**Density of states near the Fermi level, Drude plasma energy and Fermi velocity of crystals of two elements**

The following table collects the density of states near the Fermi level, Drude plasma energy and Fermi velocity for 8 crystals of two elements. Every entry comes from a calculation with optB88-vdW in SIESTA.

| crystal | structure | DOS within 0.2 eV of the Fermi level (states/eV per atom) | Drude plasma energy (eV) | mean Fermi velocity (×10⁵ m/s) |
|---|---|---|---|---|
| TaS2 | R-3m | 0.53 | 4.52 | 4.931 |
| CaSi2 | R-3m | 0.21 | 2.19 | 4.134 |
| CuAg | WC type | 0.30 | 8.72 | 11.671 |
| Cu2Pt | CdI2 type | 0.35 | 7.15 | 8.435 |
| NbS2 | R-3m | 0.64 | 4.20 | 4.105 |
| TaAl | P4/mmm | 0.38 | 5.28 | 5.969 |
| HfN | rock salt | 0.31 | 9.20 | 10.769 |
| LiZn | Fd-3m | 0.31 | 7.85 | 10.051 |

The Drude plasma energy ranges from 2.19 eV for CaSi2 up to 9.20 eV for HfN. Comparing the columns, crystals with a higher Drude plasma energy mostly have a higher Fermi velocity as well. An exception appears with NbS2 and CaSi2. Although NbS2 has the higher Drude plasma energy (4.20 eV against 2.19 eV), its Fermi velocity of 4.105 ×10⁵ m/s is lower than the 4.134 ×10⁵ m/s of CaSi2.